Table below has 6 crystals of space group Pmma that contain oxygen. Columns: density, band gap, lattice parameter b and lattice parameter a. All values calculated with PBEsol in CP2K 2026.2.

| crystal | density (g/cm³) | band gap (eV) | b (Å) | a (Å) |
|---|---|---|---|---|
| SrCaGe2O6 | 5.502 | 0.0 | 3.8195 | 5.403 |
| BaCuO2 | 6.026 | 0.0 | 3.7239 | 5.871 |
| SnSiO4 | 2.574 | 2.0 | 5.7485 | 5.588 |
| TiSiO4 | 1.878 | 3.3 | 5.6618 | 5.470 |
| SiGeO4 | 2.369 | 3.6 | 5.4635 | 5.437 |
| HfSiO4 | 3.300 | 4.6 | 5.8937 | 5.565 |

Band gap and lattice parameter b tend to rise together here. There are exceptions. SiGeO4 is an exception with respect to SnSiO4. Its band gap is larger (3.6 eV against 2.0 eV), but its lattice parameter b is smaller (5.4635 Å against 5.7485 Å).